Let me start with what is in the table: 15 crystals that contain copper and their mean nearest-neighbour distance and elastic constant C33, each value from a SevenNet calculation with SevenNet-0.

```
crystal      structure  mean nearest-neighbour distance (Å)  C33 (GPa)
CuPdSn2          P-3m1                                 2.69      136.8
CuSbS2            R-3m                                 2.63       98.4
Al2CuAg            R3m                                 2.62      187.9
Zr3Cu4Pb2        P-62m                                 2.61      111.7
Ti2CoCu         P4/mmm                                 2.58      136.6
CaCu2Se2         P-3m1                                 2.57       98.2
Co2CuAg          P-6m2                                 2.57      232.1
SrScCu10        P6/mmm                                 2.56      179.0
Al4Ni3Cu        P4/mmm                                 2.51      161.4
Co3Cu             R-3m                                 2.49      231.9
Ba2CuS3            P-6                                 2.48       37.8
GaIn2Cu3Se6      P-4m2                                 2.48       66.2
MgCu3O4           P3m1                                 1.96      124.1
CuPtO2            R-3m                                 1.95      635.1
NbCuWO6             R3                                 1.94      173.8
```

Sorting these crystals by mean nearest-neighbour distance tells us nothing clear about their elastic constant C33. Of all the crystals here, CuPdSn2 gives the largest mean nearest-neighbour distance, 2.69 Å, and NbCuWO6 the smallest mean nearest-neighbour distance, 1.94 Å. Look at MgCu3O4 and CuPtO2. Their mean nearest-neighbour distance is nearly the same (1.96 Å, 1.95 Å), but the elastic constant C33 is not: 124.1 GPa for MgCu3O4, 635.1 GPa for CuPtO2.